This table covers 11 crystals that contain germanium. Its columns give the density and volume per atom, computed with CHGNet 0.3.0 using the chgnet package. The mean atomic mass is the exception among the columns. It follows from the formula alone.

| crystal | density (g/cm³) | volume per atom (Å³) | mean atomic mass (u) |
|---|---|---|---|
| Si3GeO8 (C2/m) | 4.7 | 8.449 | 23.74 |
| GeO2 (Pbcn) | 6.1 | 9.528 | 34.88 |
| HfSiGe2O8 (P3) | 3.4 | 19.361 | 39.99 |
| In2CuGeO6 (P-6m2) | 6.3 | 12.091 | 46.18 |
| TiSiGe (C2/m) | 5.4 | 15.208 | 49.53 |
| SiGe (I-4m2) | 4.9 | 17.240 | 50.36 |
| FeCo2Ge (Heusler) | 8.7 | 11.749 | 61.59 |
| Ti5Nb5Ge6 (Amm2) | 7.0 | 17.010 | 71.23 |
| GeSe2 (Pa-3) | 5.5 | 23.305 | 76.86 |
| EuZn2Ge2 (P4/nmm) | 7.1 | 20.054 | 85.60 |
| PtGe2 (Pnnm) | 10.3 | 18.368 | 113.45 |

The mean atomic mass and the volume per atom tend to move together. A higher mean atomic mass usually comes with a larger volume per atom. There can be exceptions. FeCo2Ge and HfSiGe2O8 break the pattern. The mean atomic mass of FeCo2Ge is higher: 61.59 u against 39.99 u. But its volume per atom is smaller: 11.749 Å³ against 19.361 Å³. Here is another exception. PtGe2 has the higher mean atomic mass, 113.45 u against 76.86 u for GeSe2. Still, its volume per atom is smaller: 18.368 Å³ against 23.305 Å³. In the table, GeSe2 has the largest volume per atom. That value is 23.305 Å³. At the other end sits Si3GeO8, with 8.449 Å³. Now split the table. 4 crystals contain oxygen. Their mean volume per atom is 12.357 Å³. The others average 17.562 Å³.